## Crystals of space group P6_3/mmc: density and volume per atom

For 6 crystals of space group P6_3/mmc, the density and volume per atom are given in the following table. The values were obtained from calculations with PBEsol in VASP 6.6.1.

```
crystal  density (g/cm³)  volume per atom (Å³)
BaTe                 4.2                  52.1
Ca                   1.6                  40.6
CdTe                 6.0                  32.9
CdSe                 5.9                  26.9
CdS                  5.1                  23.6
Ni                   9.4                  10.4
```

The lowest density in this set, 1.6 g/cm³, belongs to Ca, and the highest density, 9.4 g/cm³, belongs to Ni. It can be seen that density and volume per atom mostly run in opposite directions: the crystals with a higher density usually have a smaller volume per atom. The trend does not hold everywhere. Compared with CdS, CdTe has a higher density (6.0 g/cm³ against 5.1 g/cm³), but its volume per atom is larger (32.9 Å³ against 23.6 Å³). For CdTe, each atom takes up more room than in CdS, yet the density is higher. This is because the mean atomic mass of CdTe, 120.00 u, is greater than that of CdS, 72.23 u. The series CdS 5.1 g/cm³, CdSe 5.9 g/cm³, CdTe 6.0 g/cm³ shows what happens when one element is moved down its group of the periodic table: the density increases at every step.